### Calculated band gap and ionisation energy of films that contain arsenic

This table summarises the band gap and ionisation energy of 13 films that contain arsenic. The values are not measured but were calculated with LDA in GPAW. The structures used here are those obtained from a previous relaxation with PBEsol.

```json
[
  {"crystal": "Ga5Sb4As(010)", "crystal structure": "Cm", "film": "8.5 Å", "band gap (eV)": 0.644, "ionisation energy (eV)": 4.7},
  {"crystal": "In2AsP(11-20)", "crystal structure": "R3m", "film": "8.5 Å", "band gap (eV)": 0.960, "ionisation energy (eV)": 5.2},
  {"crystal": "InAs(110)", "crystal structure": "zinc blende", "film": "10.7 Å", "band gap (eV)": 0.609, "ionisation energy (eV)": 5.0},
  {"crystal": "Ga2SbAs(11-20)", "crystal structure": "–", "film": "8 Å, As at the surface", "band gap (eV)": 0.716, "ionisation energy (eV)": 4.9},
  {"crystal": "GaIn2Sb2As(100)", "crystal structure": "Imm2", "film": "8.8 Å", "band gap (eV)": 0.759, "ionisation energy (eV)": 4.7},
  {"crystal": "Al3AsP2(11-20)", "crystal structure": "P3m1", "film": "9.8 Å", "band gap (eV)": 0.821, "ionisation energy (eV)": 5.7},
  {"crystal": "Al2InAs2P(100)", "crystal structure": "I-4m2", "film": "8.1 Å", "band gap (eV)": 0.925, "ionisation energy (eV)": 5.4},
  {"crystal": "Ga2AsP(100)", "crystal structure": "P-4m2", "film": "17.7 Å", "band gap (eV)": 0.796, "ionisation energy (eV)": 5.2},
  {"crystal": "Mg2AsCl(11-20)", "crystal structure": "R3m", "film": "10.9 Å", "band gap (eV)": 0.652, "ionisation energy (eV)": 4.7},
  {"crystal": "AlGa2As2N(100)", "crystal structure": "I-4m2", "film": "3.7 Å", "band gap (eV)": 0.424, "ionisation energy (eV)": 4.9},
  {"crystal": "AlGaInAs3(11-20)", "crystal structure": "P3m1", "film": "8.2 Å", "band gap (eV)": 1.041, "ionisation energy (eV)": 5.3},
  {"crystal": "Ga3AsP2(010)", "crystal structure": "Cm", "film": "11.7 Å", "band gap (eV)": 0.943, "ionisation energy (eV)": 5.4},
  {"crystal": "As2Te2S(010)", "crystal structure": "Cm", "film": "3.9 Å", "band gap (eV)": 1.186, "ionisation energy (eV)": 5.6}
]
```

The 3 crystals that contain antimony have a mean ionisation energy of 4.8 eV, compared with 5.2 eV for the remainder. A higher ionisation energy is, for the most part, accompanied by a larger band gap. One departure concerns InAs(110) and GaIn2Sb2As(100). With an ionisation energy of 5.0 eV, InAs(110) exceeds GaIn2Sb2As(100) (4.7 eV), while its band gap, at 0.609 eV, is smaller than that of GaIn2Sb2As(100), at 0.759 eV.